The minimum direct gaps of crystals that contain tellurium

This table collects 9 crystals that contain tellurium together with their minimum direct gaps. The values come from calculations with LDA, run in Elk 10.4.9. Keep in mind that the structures were first relaxed with rev-vdW-DF2, and only then were the values calculated with another method. You do not need a calculation for the mean atomic mass: it comes straight from the formula.

```
crystal	mean atomic mass (u)	minimum direct gap (eV)
GeBi2Sb2Te7 (P-3m1)	136	0.208
Y2Ge2Te5 (P-3m1)	107	0.880
Ge2SbAsTe5 (P3m1)	109	0.299
MoTeSe (P-6m2)	101	0.602
SnTe (P6_3/mmc)	123	0.405
GeTe (rock salt)	100	0.380
W4Te7Se (P3m1)	142	0.660
Pb4TeSe3 (P4mm)	149	0.265
PbTe (Cmcm)	167	0.883
```

The minimum direct gap runs from 0.208 eV for GeBi2Sb2Te7 up to 0.883 eV for PbTe. The mean atomic mass does not follow the minimum direct gap in any clear way for these crystals. A similar minimum direct gap does not mean a similar mean atomic mass: Y2Ge2Te5 and PbTe have 0.880 eV and 0.883 eV, but 107 u and 167 u.